Below are the surface energy, work function and density of states near the Fermi level of 8 films that contain silver. They were calculated, not measured. The method was PBE, and the program was Quantum ESPRESSO.

```json
[
  {"crystal": "Mg4CdAg5(110)", "crystal structure": "P4/mmm", "film": "4.8 Å", "surface energy (J/m²)": 0.7, "work function (eV)": 3.84, "DOS within 0.2 eV of the Fermi level (states/eV per atom)": 0.46},
  {"crystal": "In4CuAg(100)", "crystal structure": "I422", "film": "10.3 Å", "surface energy (J/m²)": 0.5, "work function (eV)": 3.89, "DOS within 0.2 eV of the Fermi level (states/eV per atom)": 0.50},
  {"crystal": "InAg(11-20)", "crystal structure": "P3m1", "film": "6.5 Å", "surface energy (J/m²)": 0.4, "work function (eV)": 4.09, "DOS within 0.2 eV of the Fermi level (states/eV per atom)": 0.38},
  {"crystal": "LiAg2(0001)", "crystal structure": "P-3m1", "film": "6.9 Å", "surface energy (J/m²)": 0.6, "work function (eV)": 4.19, "DOS within 0.2 eV of the Fermi level (states/eV per atom)": 0.32},
  {"crystal": "CuAg2Sn(010)", "crystal structure": "P2_1/m", "film": "4.6 Å", "surface energy (J/m²)": 0.7, "work function (eV)": 4.35, "DOS within 0.2 eV of the Fermi level (states/eV per atom)": 0.47},
  {"crystal": "Cd2AgAuSb2(11-20)", "crystal structure": "R3m", "film": "7.1 Å", "surface energy (J/m²)": 0.5, "work function (eV)": 4.48, "DOS within 0.2 eV of the Fermi level (states/eV per atom)": 0.42},
  {"crystal": "AgPt(11-20)", "crystal structure": "WC type", "film": "8.4 Å", "surface energy (J/m²)": 1.4, "work function (eV)": 4.64, "DOS within 0.2 eV of the Fermi level (states/eV per atom)": 0.66},
  {"crystal": "AgW2(11-20)", "crystal structure": "CdI2 type", "film": "9.3 Å", "surface energy (J/m²)": 2.2, "work function (eV)": 4.89, "DOS within 0.2 eV of the Fermi level (states/eV per atom)": 0.90}
]
```

AgW2(11-20) has the highest density of states near the Fermi level of the table, 0.90 states/eV per atom. LiAg2(0001) has the lowest, 0.32 states/eV per atom. The density of states near the Fermi level and the surface energy tend to rise together. This holds for most, though not necessarily all, entries. In4CuAg(100) and Mg4CdAg5(110) go against this tendency. In4CuAg(100) has the higher density of states near the Fermi level, 0.50 states/eV per atom against 0.46 states/eV per atom. Yet its surface energy is lower, 0.5 J/m² against 0.7 J/m².